### Volume per atom, static permittivity and refractive index, crystals of space group Pm that contain nitrogen

Volume per atom, static permittivity and refractive index were calculated for 9 crystals of space group Pm that contain nitrogen with r2SCAN in the unnamed code and are collected below.

```
crystal     volume per atom (Å³)  static relative permittivity  long-wavelength refractive index
SiC3N4                     7.449                          7.52                             2.315
Si3CN4                    10.611                          8.53                             2.278
GaAl3N4                   10.648                          8.55                             2.115
Si2Ge3SnN8                12.346                          9.94                             2.161
SiGeSnN4                  12.897                         10.27                             2.217
SiGe4SnN8                 12.600                         10.42                             2.209
Sc3Al5N8                  11.775                         10.48                             2.254
SiGe3Sn2N8                13.330                         11.19                             2.279
Y2ScGaN4                  15.276                         14.99                             2.511
```

Range of volume per atom: from 7.449 Å³ for SiC3N4 to 15.276 Å³ for Y2ScGaN4. In most rows a higher static permittivity goes with a larger volume per atom. Counterexample: static permittivity of Sc3Al5N8 is higher than that of SiGeSnN4 (10.48, 10.27), yet the volume per atom of Sc3Al5N8 is smaller (11.775 Å³, 12.897 Å³).